# How crystals of space group P-4m2 that contain selenium compare in elastic constant C44, elastic constant C33 and lattice parameter a

Each of the 9 crystals of space group P-4m2 that contain selenium in this table comes with its elastic constant C44, elastic constant C33 and lattice parameter a, as calculated with SevenNet-0 in SevenNet.

```
crystal,C44 (GPa),C33 (GPa),a (Å)
Zr2HfTiSe8,10.16,141,4.601
ZrHf3Se8,8.91,137,4.619
LuTaSe4,8.46,113,4.566
Al3CuAs2Se2,32.96,90,3.998
Zn2SeS,35.37,85,3.953
Mg2SeS,26.14,67,4.131
GaIn2Cu3Se6,20.25,66,4.108
MgCdSe2,22.45,54,4.326
Hg2SeS,10.77,53,4.334
```

There is a clear tendency here for a larger lattice parameter a to come with a lower elastic constant C44. Not every crystal fits. Zr2HfTiSe8 has a lattice parameter a of 4.601 Å and LuTaSe4 one of 4.566 Å, so the lattice parameter a of Zr2HfTiSe8 is larger. Yet the elastic constant C44 of Zr2HfTiSe8 is higher: 10.16 GPa against 8.46 GPa. No crystal in the table exceeds the lattice parameter a of ZrHf3Se8, at 4.619 Å, and none falls below that of Zn2SeS, at 3.953 Å. Although the lattice parameter a of MgCdSe2 (4.326 Å) is close to that of Hg2SeS (4.334 Å), the two differ clearly in elastic constant C44: 22.45 GPa for MgCdSe2, 10.77 GPa for Hg2SeS. Among the 3 crystals that contain sulfur, the mean lattice parameter a is 4.139 Å. The remaining crystals average 4.370 Å.